For 6 crystals that contain tungsten, the Young's modulus, density of states near the Fermi level and bulk modulus were calculated with PBE using VASP. The results are given below. The mean atomic mass in the table is taken from the chemical formula, not from the calculations.

| crystal | structure | Young's modulus (GPa) | mean atomic mass (u) | DOS within 0.2 eV of the Fermi level (states/eV per atom) | bulk modulus (GPa) |
|---|---|---|---|---|---|
| AlWN2 | P3m1 | 272.03 | 59.7 | 0.7 | 241.17 |
| MnWAs | P4/nmm | 99.34 | 104.6 | 1.0 | 203.69 |
| WP | WC type | 356.72 | 107.4 | 0.4 | 241.32 |
| HfWSiGe | Pmmm | 184.12 | 115.8 | 0.6 | 160.27 |
| Rb2WI6 | Fm-3m | 10.50 | 124.0 | 1.2 | 9.13 |
| WMo | Cmme | 348.02 | 139.9 | 0.6 | 282.12 |

The density of states near the Fermi level ranges from 0.4 states/eV per atom for WP to 1.2 states/eV per atom for Rb2WI6. Where the density of states near the Fermi level is higher, the Young's modulus is usually lower. AlWN2 and HfWSiGe run against this tendency: AlWN2 has the higher density of states near the Fermi level (0.7 states/eV per atom against 0.6 states/eV per atom), yet its Young's modulus is higher (272.03 GPa against 184.12 GPa).